### Computed band gap and volume per atom in crystals of space group P-4m2

This table holds 7 crystals of space group P-4m2. The band gap and volume per atom shown for each were calculated with LDA in the unnamed plane-wave code. Measured band gaps are usually larger than those calculated with LDA.

```
crystal     band gap (eV)  volume per atom (Å³)
MgZnO2               2.04                  11.4
MnCoNi3Pt3           0.00                  12.1
Ni2RuSi3             0.00                  12.9
ZrTlCuN2             0.00                  17.0
MgZnS2               2.58                  20.2
MgZnSe2              1.76                  23.4
MgZnTe2              1.54                  29.5
```

If I take only the 4 crystals that contain zinc, the mean band gap is 1.98 eV. Without them it is 0.00 eV. Band gap does not follow volume per atom here in any way I can make out.